Computed mean nearest-neighbour distance and formation energy of some crystals of four elements

For 13 crystals of four elements, the following table gives the mean nearest-neighbour distance and formation energy. All values were calculated with WC, using GPAW 26.7.0.

```
crystal     structure  mean nearest-neighbour distance (Å)  formation energy (eV/atom)
ScAlGa2O6          R3                               1.9424                     -2.6024
BaZrAl2O6      P4/mmm                               2.0006                     -2.9532
HfZn2SnO6          R3                               2.0361                     -2.0751
AlGaPN            R3m                               2.0837                     -0.4756
BaTaNO2          P4mm                               2.1344                     -2.4105
CuSnPF         P4/mmm                               2.2348                     -0.6531
Cu2AgPSe4       I-42m                               2.3481                     -0.1194
BeCd2HgSe4       Pmm2                               2.4385                     -0.4984
Mn2AlCo4Ge     P4/mmm                               2.4476                     -0.3163
TaWMo2As4       P-6m2                               2.4713                      0.4402
MgCdSeS          P3m1                               2.4971                     -0.9488
Cd3HgSe2S2       P3m1                               2.5630                     -0.4888
GaIn2Sb2As       Imm2                               2.6658                     -0.1011
```

There is a tendency for formation energy and mean nearest-neighbour distance to go together: a higher formation energy generally comes with a larger mean nearest-neighbour distance. An exception is AlGaPN: its formation energy is higher than that of MgCdSeS (-0.4756 eV/atom against -0.9488 eV/atom), yet its mean nearest-neighbour distance is smaller (2.0837 Å against 2.4971 Å). Likewise, Cu2AgPSe4 and Cd3HgSe2S2 do not follow the pattern. The formation energy of Cu2AgPSe4 is higher than that of Cd3HgSe2S2 (-0.1194 eV/atom and -0.4888 eV/atom respectively), whereas its mean nearest-neighbour distance is smaller (2.3481 Å against 2.5630 Å). The largest mean nearest-neighbour distance in the table belongs to GaIn2Sb2As, at 2.6658 Å, and the smallest to ScAlGa2O6, at 1.9424 Å.